The following table gives calculated values of outward shift of the neighbours, defect formation energy and maximum shift of a host atom for 7 hafnium vacancies. The calculations were carried out in CP2K 2026.2 at the PBE level.

| crystal | crystal structure | defect | mean outward shift of neighbours (Å) | defect formation energy (eV) | max. shift of a host atom (Å) |
|---|---|---|---|---|---|
| Hf2Sn2SeS7 | Cm | Hf vacancy, cell of 23 atoms | 0.103 | 6.044 | 0.97 |
| Hf2SiSnO8 | I-4m2 | Hf vacancy (8-fold site), cell of 23 atoms | 0.285 | 17.435 | 0.39 |
| HfSeS | – | Hf vacancy, sheet, cell of 35 atoms | 0.114 | 7.798 | 0.20 |
| Ba2ZrHfO6 | Fm-3m | Hf vacancy, cell of 39 atoms | 0.121 | 16.776 | 0.13 |
| ZrHfSe4 | I-4m2 | Hf vacancy, cell of 29 atoms | 0.047 | 5.546 | 0.12 |
| CaHfAs2 | R-3m | Hf vacancy, −0.5% biaxial strain in the (0001) plane, cell of 27 atoms | −0.038 | 5.431 | 0.06 |
| HfB2 | P6/mmm | Hf vacancy, +1.6% biaxial strain in the (0001) plane, cell of 23 atoms | −0.005 | 5.879 | 0.02 |

The calculated outward shift of the neighbours reaches its largest value for the Hf vacancy in Hf2SiSnO8, namely 0.285 Å, and its smallest for the Hf vacancy in CaHfAs2, namely −0.038 Å. A general tendency emerges from the data, in that a higher defect formation energy is usually found in crystals with a larger outward shift of the neighbours. Not all crystals follow the trend, as the Hf vacancy in ZrHfSe4 and the Hf vacancy in HfB2 show. The outward shift of the neighbours is larger for the Hf vacancy in ZrHfSe4 (0.047 Å versus −0.005 Å), but the defect formation energy of the Hf vacancy in ZrHfSe4, 5.546 eV, is lower than that of the Hf vacancy in HfB2, 5.879 eV.

The defects are neutral, and their energies refer to atoms exchanged with the pure elements.